### Table of computed band gaps for crystals of space group Pbca

We compute the band gaps of 6 crystals of space group Pbca with HSE06, using VASP 6.6.1, and collect the results in the table below. All calculations use structures that we first relax with PBEsol. The mean atomic mass column reflects the composition only and is not a result of the calculations.

| crystal | mean atomic mass (u) | band gap (eV) |
|---|---|---|
| ZrO2 | 41.07 | 5.5 |
| TiO2 | 26.62 | 3.8 |
| SnO2 | 50.24 | 2.9 |
| CdAs | 93.67 | 0.7 |
| ZnSb | 93.57 | 0.6 |
| SnSe2 | 92.22 | 0.0 |

ZrO2 has the largest band gap in the table (5.5 eV), and SnSe2 has the smallest band gap (0.0 eV). The band gap and the mean atomic mass run in opposite directions: where the band gap is larger, the mean atomic mass is usually lower. One exception is CdAs: its band gap is larger than that of SnSe2 (0.7 eV against 0.0 eV), yet its mean atomic mass is higher (93.67 u against 92.22 u). Averaged over the 3 crystals that contain oxygen, the band gap is 4.1 eV. The other crystals give a mean of 0.4 eV.